Point defects in crystals that contain arsenic, with defect formation energy, maximum shift of a host atom and outward shift of the neighbours

For each of 18 point defects in crystals that contain arsenic, defect formation energy, maximum shift of a host atom and outward shift of the neighbours are given. These were obtained with PBE, run in VASP 6.6.1.

| crystal | crystal structure | defect | defect formation energy (eV) | max. shift of a host atom (Å) | mean outward shift of neighbours (Å) |
|---|---|---|---|---|---|
| Al3In2SbAs4 | Cm | Sb-on-Al antisite (site 1 of 3), cell of 30 atoms | 1.9 | 0.333 | 0.27 |
| Ga2In2SbAs3 | Cm | Sb-on-As antisite (site 2 of 3), cell of 32 atoms | 0.4 | 0.138 | 0.13 |
| InPd5As | P4/mmm | In-on-As antisite, cell of 28 atoms | 1.0 | 0.108 | 0.11 |
| Al4AsP3 | Amm2 | Al-on-As antisite, −1% biaxial strain in the (001) plane, cell of 32 atoms | 3.7 | 0.280 | 0.09 |
| Al5GaAs4P2 | Cm | As-on-P antisite, cell of 36 atoms | 0.3 | 0.071 | 0.07 |
| GaInAsP | P3m1 | Ga-on-As antisite, cell of 36 atoms | 1.8 | 0.059 | 0.00 |
| SrPd2As2 | I4/mmm | Pd vacancy, cell of 24 atoms | 0.8 | 0.049 | −0.03 |
| CaAgAs | P-62m | Ca vacancy, cell of 26 atoms | 3.5 | 0.108 | −0.04 |
| Ag3AsS4 | P-43m | As-on-S antisite, cell of 32 atoms | 1.0 | 0.073 | −0.04 |
| Ga4In3As7 | R3m | Ga-on-In antisite (site 2 of 3), cell of 42 atoms | −0.3 | 0.155 | −0.14 |
| AlGa2As2P | I-4m2 | Ga vacancy, cell of 29 atoms | 3.9 | 0.255 | −0.16 |
| GaIn2As2P | Cm | Ga vacancy (next to 4 As), cell of 23 atoms | 3.2 | 0.429 | −0.16 |
| Al4InAs2P3 | R3m | P vacancy (next to 3 Al and 1 In), cell of 29 atoms | 3.7 | 0.752 | −0.17 |
| GaIn3As4 | P-43m | As vacancy, cell of 31 atoms | 2.4 | 0.527 | −0.17 |
| Cu6As2P3Br3 | R3 | As vacancy (site 1 of 2), cell of 27 atoms | 0.1 | 1.741 | −0.27 |
| AlIn3As4 | R3m | In vacancy (site 2 of 3), cell of 31 atoms | 3.1 | 0.370 | −0.29 |
| Al3SbAs2 | Imm2 | As vacancy, cell of 29 atoms | 3.9 | 0.579 | −0.31 |
| Ga4SbAs3 | R3m | As vacancy (site 1 of 3), cell of 31 atoms | 2.3 | 1.370 | −0.38 |

Where the maximum shift of a host atom is larger, the outward shift of the neighbours is usually smaller. Compare the Sb-on-Al antisite in Al3In2SbAs4 (maximum shift of a host atom 0.333 Å, outward shift of the neighbours 0.27 Å) with the As-on-S antisite in Ag3AsS4 (maximum shift of a host atom 0.073 Å, outward shift of the neighbours −0.04 Å). The Sb-on-Al antisite in Al3In2SbAs4 has the larger maximum shift of a host atom, yet the larger outward shift of the neighbours. One more exception concerns the Sb-on-As antisite in Ga2In2SbAs3 and the Pd vacancy in SrPd2As2. The maximum shift of a host atom is larger for the Sb-on-As antisite in Ga2In2SbAs3 (0.138 Å) than for the Pd vacancy in SrPd2As2 (0.049 Å), while the outward shift of the neighbours of the Sb-on-As antisite in Ga2In2SbAs3 (0.13 Å) is larger than that of the Pd vacancy in SrPd2As2 (−0.03 Å). At 1.741 Å, the maximum shift of a host atom of the As vacancy in Cu6As2P3Br3 is the largest in the table. The smallest is that of the Pd vacancy in SrPd2As2, at 0.049 Å. Defect energies are for neutral defects, with atoms exchanged with the pure elements.